## Calculated mean nearest-neighbour distance and band gap of films that contain lithium

The table lists the mean nearest-neighbour distance and band gap of 13 films that contain lithium, calculated with LDA in VASP 6.6.1.

```json
[
  {"crystal": "Li3Zn5Cd2(001)", "crystal structure": "–", "film": "7 Å, Cd at the surface", "mean nearest-neighbour distance (Å)": 2.59, "band gap (eV)": 0.0},
  {"crystal": "Li3Mg2Zn5(001)", "crystal structure": "–", "film": "7 Å, Mg at the surface", "mean nearest-neighbour distance (Å)": 2.57, "band gap (eV)": 0.0},
  {"crystal": "LiAg3(100)", "crystal structure": "I4/mmm", "film": "3.9 Å", "mean nearest-neighbour distance (Å)": 2.70, "band gap (eV)": 0.0},
  {"crystal": "Li3Zn5Ag2(001)", "crystal structure": "–", "film": "7 Å, Ag at the surface", "mean nearest-neighbour distance (Å)": 2.57, "band gap (eV)": 0.0},
  {"crystal": "LiNbO3(11-20)", "crystal structure": "R3c", "film": "5.1 Å", "mean nearest-neighbour distance (Å)": 1.86, "band gap (eV)": 3.5},
  {"crystal": "LiAsO3(11-20)", "crystal structure": "R-3", "film": "9.6 Å", "mean nearest-neighbour distance (Å)": 1.81, "band gap (eV)": 3.0},
  {"crystal": "LiSi2N3(110)", "crystal structure": "Cmc2_1", "film": "4.6 Å", "mean nearest-neighbour distance (Å)": 1.71, "band gap (eV)": 3.3},
  {"crystal": "LiMg2Sn(010)", "crystal structure": "Cm", "film": "9.7 Å", "mean nearest-neighbour distance (Å)": 2.90, "band gap (eV)": 0.0},
  {"crystal": "Li2CuO2(010)", "crystal structure": "Immm", "film": "7.2 Å", "mean nearest-neighbour distance (Å)": 1.87, "band gap (eV)": 0.0},
  {"crystal": "LiZn(001)", "crystal structure": "–", "film": "7 Å, Li at the surface", "mean nearest-neighbour distance (Å)": 2.55, "band gap (eV)": 0.0},
  {"crystal": "Li2AgSn(110)", "crystal structure": "Heusler", "film": "6.7 Å", "mean nearest-neighbour distance (Å)": 2.67, "band gap (eV)": 0.0},
  {"crystal": "RbLiO(11-20)", "crystal structure": "P6_3/mmc", "film": "6.8 Å", "mean nearest-neighbour distance (Å)": 2.03, "band gap (eV)": 1.2},
  {"crystal": "Li2TaNbN4(010)", "crystal structure": "C2/m", "film": "7.6 Å", "mean nearest-neighbour distance (Å)": 2.01, "band gap (eV)": 0.5}
]
```

A larger band gap mostly goes with a smaller mean nearest-neighbour distance. Compare RbLiO(11-20) and Li2CuO2(010): band gap 1.2 eV and 0.0 eV, mean nearest-neighbour distance 2.03 Å and 1.87 Å. Despite the larger band gap, RbLiO(11-20) has the larger mean nearest-neighbour distance. LiMg2Sn(010) marks the upper end of the mean nearest-neighbour distance range with 2.90 Å, and LiSi2N3(110) the lower end with 1.71 Å.